# Calculated values for point defects in crystals that contain silver: distance to the site's neighbours and change in volume per atom

Collected below are the distance to the site's neighbours and change in volume per atom of 12 point defects in crystals that contain silver, obtained from PET-OMat-S calculations carried out with UPET.

| crystal | crystal structure | defect | mean distance to neighbours (Å) | change in volume (%) |
|---|---|---|---|---|
| Ag2PbO2 | C2/c | 12.5% N | 2.1925 | -0.315 |
| Ag2O3 | Fdd2 | 25% In | 2.2412 | -1.115 |
| AgGaS2 | I-42d | 12.5% Zn | 2.4312 | -0.762 |
| La2CuAgSi2 | P-6m2 | Cd-doped, cell of 24 atoms | 2.5442 | 0.716 |
| CoCuAg | P3m1 | 25% Mn | 2.6942 | 1.908 |
| CuAg | R-3m | Zn-doped, cell of 32 atoms | 2.7973 | 0.499 |
| CuAg2Sn | Pmm2 | 12.5% Ga | 2.8507 | -1.271 |
| Al6Ag | R-3 | Au-doped, cell of 28 atoms | 2.8697 | -0.389 |
| Ag | P6_3/mmc | 25% Pt | 2.8729 | -4.796 |
| LiAg2 | P-3m1 | Cd-doped, cell of 27 atoms | 2.8886 | 1.528 |
| CuAgSn | I4/mmm | 10% Au | 2.8949 | 1.443 |
| Ag2Te | P2_1/c | Bi-doped, cell of 24 atoms | 3.0229 | 0.012 |

The distance to the site's neighbours ranges from 2.1925 Å for Ag2PbO2 with 12.5% N to 3.0229 Å for Bi-doped Ag2Te. Across these crystals, distance to the site's neighbours and change in volume per atom appear to vary independently of one another.